We used Elk 10.4.9 with AM05 to calculate the minimum direct gaps of 13 crystals that contain lithium. The table shows the values. All structures were first relaxed with PBEsol. The mean atomic mass is not a calculated result. It follows from the formula.

| crystal | structure | minimum direct gap (eV) | mean atomic mass (u) |
|---|---|---|---|
| LiLuF4 | I4_1/a | 7.6 | 43 |
| LiLuF4 | P2/c | 7.2 | 43 |
| LiCl | zinc blende | 6.1 | 21 |
| Li2S | antifluorite | 4.4 | 15 |
| Li2O | Pn-3m | 3.3 | 10 |
| LiTaO3 | cubic perovskite | 3.1 | 47 |
| LiH | rock salt | 2.7 | 4 |
| Li6Br3N | Fm-3m | 2.4 | 30 |
| Li2SnN2 | P-3m1 | 2.3 | 32 |
| LiAgS | Cmcm | 2.1 | 49 |
| Li3P | P6_3/mmc | 2.0 | 13 |
| KLiSnN2 | P-4m2 | 0.8 | 39 |
| Li2CuAgS2 | P-6m2 | 0.2 | 42 |

The minimum direct gap is largest for LiLuF4 (I4_1/a) and smallest for Li2CuAgS2. Across the table, the minimum direct gap does not predict the mean atomic mass in any clear way. The mean minimum direct gap is 1.8 eV over the 3 crystals that contain nitrogen and 3.9 eV over the remaining ones.